The table below lists the lattice parameter a, minimum direct gap and density of 8 crystals of space group I4mm, calculated with LDA+U in SIESTA 5.4.2.

| crystal | a (Å) | minimum direct gap (eV) | density (g/cm³) |
|---|---|---|---|
| HfWO5 | 5.248 | 1.3 | 5.569 |
| BaCaTiO4 | 3.879 | 2.3 | 5.101 |
| WSiO5 | 4.903 | 1.6 | 4.766 |
| BaTiPbO4 | 3.914 | 2.3 | 7.617 |
| TaSbO5 | 5.278 | 1.8 | 4.955 |
| TiWO5 | 5.136 | 0.7 | 4.287 |
| TaNbO5 | 5.206 | 1.1 | 4.561 |
| BaSrTiO4 | 3.907 | 2.4 | 5.726 |

The minimum direct gap ranges from 0.7 eV for TiWO5 to 2.4 eV for BaSrTiO4. In general, a larger minimum direct gap goes with a higher density in this table, though not in every case. One case against the tendency: TaSbO5, with a larger minimum direct gap than HfWO5 (1.8 eV against 1.3 eV), has a density of 4.955 g/cm³, which is lower than the 5.569 g/cm³ of HfWO5. The 3 crystals that contain barium have a mean minimum direct gap of 2.3 eV, while the others average 1.3 eV.